A table of crystals that contain germanium with their volume per atom, birefringence and minimum direct gap

Below are the volume per atom, birefringence and minimum direct gap of 6 crystals that contain germanium. We calculated them with PBEsol, using VASP.

```
crystal       structure  volume per atom (Å³)  birefringence, extraordinary less ordinary index  minimum direct gap (eV)
LiGeBO4             I-4                  10.0                                            0.0143                     4.97
ZrTiGe2O6         Fm-3m                  12.4                                            0.0000                     1.67
ThGeO4           I4_1/a                  12.6                                            0.0045                     4.10
HfPdGe     half-Heusler                  18.5                                            0.0000                     1.49
Ba6GeO8           Fm-3m                  19.7                                            0.0000                     0.90
Ti3GeO8            P3m1                  23.4                                           -0.0029                     3.51
```

Ti3GeO8 has the largest volume per atom in the table, at 23.4 Å³. LiGeBO4 has the smallest volume per atom, at 10.0 Å³. Compare the volume per atom with the birefringence. In most cases the crystal whose volume per atom is larger has the lower birefringence. Compare ThGeO4 and ZrTiGe2O6. ThGeO4 has the larger volume per atom, 12.6 Å³ against 12.4 Å³. But its birefringence, 0.0045, is higher than the 0.0000 of ZrTiGe2O6.